For 16 crystals that contain calcium, the table gives the minimum direct gaps as obtained from HSE06@PBE calculations carried out with GPAW 26.7.0. Before these calculations, the structures were relaxed with a different method, r2SCAN. The mean atomic mass is simply obtained from the formula, whereas the other values come from the calculations.

```
crystal                     mean atomic mass (u)  minimum direct gap (eV)
CaGa2Se4 (I-4)                                71                     3.16
Ca2AsI (P3m1)                                 70                     2.80
Ca3GeSe4 (Pmmm)                               64                     1.97
SrCaPt2O6 (P-6m2)                             61                     3.60
Ca2TaBiO6 (Amm2)                              57                     4.61
CsCaCl3 (cubic perovskite)                    56                     6.92
Ba3CaNb2O9 (P6_3/mmc)                         52                     5.06
CaMg2As2 (P-3m1)                              48                     2.40
BaCaZr2O6 (P4/mmm)                            46                     5.47
BaCaZr2O6 (I-42m)                             46                     5.58
Ca2HgB2O6 (R-3m)                              36                     2.97
Ca3P4 (Fdd2)                                  35                     1.80
CaMgMo2N6 (Cm)                                34                     1.12
CaP2C (R-3m)                                  29                     1.56
Ca2SiO4 (P6_3mc)                              25                     4.90
CaH2 (P6_3/mmc)                               14                     3.63
```

If the crystals are sorted by mean atomic mass, their minimum direct gap shows no clear pattern. The minimum direct gap ranges from 1.12 eV for CaMgMo2N6 to 6.92 eV for CsCaCl3.